### Summary of Poisson's ratio, volume per atom, Young's modulus and Debye temperature for crystals that contain arsenic

For 19 crystals that contain arsenic, the Poisson's ratio, volume per atom, Young's modulus and Debye temperature were calculated with PET-OMat-S, using UPET. The results are given in the table below.

| crystal | Poisson's ratio | volume per atom (Å³) | Young's modulus (GPa) | elastic Debye temperature (K) |
|---|---|---|---|---|
| InSbAsN (P3m1) | 0.410 | 23.37 | 32.38 | 166 |
| GaIn2Sb2As (Imm2) | 0.273 | 31.92 | 57.62 | 215 |
| Al2In4Sb3As3 (Cm) | 0.288 | 30.69 | 57.70 | 225 |
| Ga3In4Sb4As3 (Cm) | 0.264 | 30.66 | 62.33 | 227 |
| ZnSnAs2 (P3m1) | 0.282 | 26.42 | 64.93 | 245 |
| MgGeAs2 (Pna2_1) | 0.286 | 25.65 | 64.94 | 283 |
| Zn3Ga3Sb2AsS3 (Cm) | 0.255 | 24.24 | 78.32 | 295 |
| Al2InB3Sb3As3 (Cm) | 0.279 | 22.04 | 79.55 | 296 |
| AlGa2In2As4P (Cm) | 0.261 | 25.28 | 83.42 | 297 |
| MgAs3P (Pc) | 0.248 | 23.00 | 68.19 | 302 |
| Ca3Ag3AsP2 (P3) | 0.249 | 20.75 | 95.96 | 328 |
| Al8BiAs7 (Pmm2) | 0.251 | 24.62 | 92.92 | 346 |
| AlGa2InAsP3 (Pm) | 0.259 | 22.90 | 98.15 | 361 |
| Mn2Co2SbAs (P-4m2) | 0.313 | 15.15 | 148.58 | 364 |
| Li4Mn4As3P (P4mm) | 0.263 | 14.58 | 93.26 | 377 |
| Sc4As3P (Pm-3m) | 0.242 | 20.22 | 131.12 | 416 |
| Ga3AsPN (P2_1) | 0.240 | 18.03 | 137.59 | 417 |
| OsAsP (P2_12_12) | 0.244 | 16.22 | 285.45 | 440 |
| Mn2AsP (P2_1/c) | 0.248 | 13.10 | 236.51 | 522 |

At the upper end of the Poisson's ratio values is InSbAsN, with 0.410. At the lower end is Ga3AsPN, with 0.240. The Debye temperature and the Poisson's ratio mostly move in opposite directions. A crystal with a higher Debye temperature usually has a lower Poisson's ratio. Compare Mn2Co2SbAs and Zn3Ga3Sb2AsS3: the Debye temperature is higher for Mn2Co2SbAs (364 K as opposed to 295 K), yet the Poisson's ratio of Mn2Co2SbAs is higher, at 0.313 against 0.255. Taking the 7 crystals that contain antimony as one group, their mean Poisson's ratio is 0.297. The remaining crystals have a mean of 0.256. It should be kept in mind that some of these crystals exist only on paper. Calculations like these cannot show whether they can be made.